### Crystals of space group P-4m2 that contain oxygen, calculated lattice parameter c and minimum optical phonon frequency

For 7 crystals of space group P-4m2 that contain oxygen, the lattice parameter c and minimum optical phonon frequency below were calculated with optB88-vdW using SIESTA 5.4.2.

| crystal | c (Å) | min. optical phonon at Γ (cm⁻¹) |
|---|---|---|
| ZrHfO4 | 5.24 | 61.08 |
| ZnCdO2 | 4.92 | 103.08 |
| HfSnO4 | 5.40 | 77.43 |
| MgZnO2 | 4.53 | 195.02 |
| HfTiO4 | 5.20 | −133.41 |
| CaZnO2 | 3.52 | 185.50 |
| YNbO4 | 5.42 | −197.50 |

The minimum optical phonon frequency ranges from −197.50 cm⁻¹ for YNbO4 to 195.02 cm⁻¹ for MgZnO2. The minimum optical phonon frequency mostly falls as the lattice parameter c rises, being lower in crystals whose lattice parameter c is larger.

HfSnO4 is an exception: its lattice parameter c is larger than that of HfTiO4 (5.40 Å against 5.20 Å), yet its minimum optical phonon frequency is higher (77.43 cm⁻¹ against −133.41 cm⁻¹). HfSnO4 and YNbO4 are close in lattice parameter c, at 5.40 Å and 5.42 Å, yet far apart in minimum optical phonon frequency, at 77.43 cm⁻¹ and −197.50 cm⁻¹. In the phonon frequency table, a negative value stands for an imaginary frequency, which indicates that the structure is unstable in this form.